Calculated density, mean nearest-neighbour distance and formation energy of crystals that contain thorium

The table below gives density, mean nearest-neighbour distance and formation energy for 11 crystals that contain thorium, calculated with r2SCAN using VASP.

```
crystal	density (g/cm³)	mean nearest-neighbour distance (Å)	formation energy (eV/atom)
Th2SiGeTe2 (P4/mmm)	8.37	3.085	-1.0827
ThCoSn4 (Cmcm)	9.05	2.770	-0.2088
ThFe2H2 (P6/mmm)	9.47	2.034	-0.0858
ThSb (CsCl type)	10.18	3.347	-0.9193
Th3AlGa2Rh3 (Amm2)	10.60	2.783	-0.9668
ThBi2 (P4/nmm)	11.16	3.278	-0.6751
ThLa2Cd3Ir3 (Amm2)	11.46	2.896	-0.6436
Th5Bi3 (P6_3/mcm)	11.51	3.248	-0.5197
ThBi3 (Cu3Au type)	11.72	3.504	-0.3623
Th2LaCd3Ir3 (Amm2)	12.33	2.877	-0.6662
ThPt3 (P6_3/mmc)	17.98	2.859	-1.1507
```

Of the crystals listed, ThFe2H2 has the highest formation energy (-0.0858 eV/atom) and ThPt3 the lowest (-1.1507 eV/atom). Sorting by mean nearest-neighbour distance does not put the crystals in any recognisable order of formation energy. ThCoSn4 and Th3AlGa2Rh3 have nearly the same mean nearest-neighbour distance (2.770 Å and 2.783 Å) but clearly different formation energies: -0.2088 eV/atom and -0.9668 eV/atom.